The table below gives the basal-plane Drude plasma energy and elastic constant C33 of 7 crystals that contain tantalum, calculated with r2SCAN in the unnamed plane-wave code.

\begin{tabular}{lrrr}
\hline
crystal & structure & basal-plane Drude plasma energy (eV) & C33 (GPa) \\
\hline
Ta2NbC3 & I4/mmm & 8.13 & 734.9 \\
TiTaC2 & P4/mmm & 6.42 & 673.5 \\
Ta2WN3 & P-6 & 4.42 & 616.9 \\
Ta2Re3 & R-3m & 6.21 & 515.6 \\
Ta3MoC2 & P3m1 & 4.11 & 515.1 \\
Zr2TaC2N & P3m1 & 5.34 & 475.9 \\
Ta2Co & I4/mcm & 3.77 & 400.6 \\
\hline
\end{tabular}

Crystals with a higher elastic constant C33 tend to have a higher basal-plane Drude plasma energy as well. Ta2WN3 is an exception: its elastic constant C33 is higher than that of Ta2Re3 (616.9 GPa against 515.6 GPa), yet its basal-plane Drude plasma energy is lower (4.42 eV against 6.21 eV).